The following table holds 13 point defects in crystals that contain hafnium together with their maximum shift of a host atom and outward shift of the neighbours, all calculated by me with r2SCAN in the unnamed plane-wave code.

```
crystal        crystal structure                                             defect  max. shift of a host atom (Å)  mean outward shift of neighbours (Å)
ThHfSi2O8                  I-4m2         Si vacancy (site 1 of 2), cell of 35 atoms                           0.57                                 −0.24
SrHfO3                      Pnma                       Hf vacancy, cell of 39 atoms                           0.35                                  0.11
HfVN2                      P-6m2                        V vacancy, cell of 31 atoms                           0.31                                  0.20
CaMgHf2P4                 P4/mmm                Ca-on-Hf antisite, cell of 64 atoms                           0.21                                  0.14
Zr2HfTaS8                      –  Zr vacancy (site 1 of 2), sheet, cell of 23 atoms                           0.17                                  0.03
Zr4Hf                      P-6m2                       Hf vacancy, cell of 39 atoms                           0.16                                 −0.04
CaHfNi2C2                  P-4m2                       Hf vacancy, cell of 23 atoms                           0.11                                  0.04
ZrHf2Te2S4                     –         Te-on-Hf antisite, sheet, cell of 36 atoms                           0.11                                  0.09
Hf4Co7Ge6                  Im-3m  Hf-on-Co antisite (6-fold site), cell of 34 atoms                           0.10                                  0.10
MgHf3N4                    Pm-3m                       Mg vacancy, cell of 31 atoms                           0.09                                  0.09
HfPd3                   P6_3/mmc  Pd-on-Hf antisite (site 2 of 2), cell of 32 atoms                           0.05                                  0.00
ZrHf3Si4Se2S2               I4mm                 Se-on-S antisite, cell of 48 atoms                           0.04                                  0.04
HfTa2NbC4                   C2/m                Hf-on-Ta antisite, cell of 32 atoms                           0.04                                  0.03
```

Knowing the maximum shift of a host atom of a crystal in this table tells me little about its outward shift of the neighbours.